### Band gap, work function and mean nearest-neighbour distance of sheets that contain selenium

Here are 10 sheets that contain selenium with their band gap, work function and mean nearest-neighbour distance, all calculated with r2SCAN in the unnamed plane-wave code.

| crystal | band gap (eV) | work function (eV) | mean nearest-neighbour distance (Å) |
|---|---|---|---|
| HfTaSe3S | 0.00 | 5.0 | 2.551 |
| ZrTaMo2Se8 | 0.00 | 5.7 | 2.569 |
| CrSe2 | 0.00 | 6.1 | 2.494 |
| TiSeS | 0.00 | 5.5 | 2.464 |
| ZrTiTe2Se2 | 0.00 | 5.0 | 2.663 |
| VWSe4 | 0.00 | 5.5 | 2.506 |
| ZrTaSe4 | 0.00 | 5.0 | 2.620 |
| HfTaSe4 | 0.00 | 4.9 | 2.617 |
| TiTaMo2Se8 | 0.00 | 5.6 | 2.545 |
| Ge2TeSe2S | 0.00 | 5.4 | 2.546 |

The mean nearest-neighbour distance ranges from 2.464 Å for TiSeS up to 2.663 Å for ZrTiTe2Se2. The mean nearest-neighbour distance and the work function mostly run against each other. A larger mean nearest-neighbour distance usually comes with a smaller work function.

ZrTaMo2Se8 and TiSeS go against this: ZrTaMo2Se8 has the larger mean nearest-neighbour distance (2.569 Å against 2.464 Å), yet its work function is larger, 5.7 eV against 5.5 eV. Another exception comes from ZrTiTe2Se2 and HfTaSe4. The mean nearest-neighbour distance of ZrTiTe2Se2 is larger, at 2.663 Å compared with 2.617 Å for HfTaSe4, but ZrTiTe2Se2 still shows a work function of 5.0 eV, which is larger than the 4.9 eV of HfTaSe4.